For 10 crystals that contain germanium, the density and effective electron mass were calculated with PBE using ABINIT. The results are collected in the following table.

\begin{tabular}{lrrr}
\hline
crystal & structure & density (g/cm³) & electron mass (mₑ) \\
\hline
MgZnGe2O6 & R3 & 5.389 & 0.270 \\
Ca3Ga3Ge2SnH3 & R3 & 4.377 & 0.197 \\
HfGeO4 & P-4m2 & 8.021 & 0.247 \\
ZrGeO4 & P-4m2 & 5.732 & 0.260 \\
Si2GeSnO8 & Immm & 5.465 & 0.296 \\
KAlGeO4 & P6\_3 & 3.022 & 0.465 \\
Li8Ge2SO7 & Pm & 2.915 & 0.554 \\
TiGeO3 & cubic perovskite & 4.794 & 0.286 \\
RbKAl2Ge2O8 & P3 & 3.296 & 0.456 \\
Mg2GeSnO6 & R3 & 5.191 & 0.278 \\
\hline
\end{tabular}

A larger effective electron mass generally goes together with a lower density in this table. Comparing Si2GeSnO8 with Ca3Ga3Ge2SnH3 gives a counterexample. The effective electron mass is larger for Si2GeSnO8 (0.296 mₑ against 0.197 mₑ), while the density is higher (5.465 g/cm³ against 4.377 g/cm³).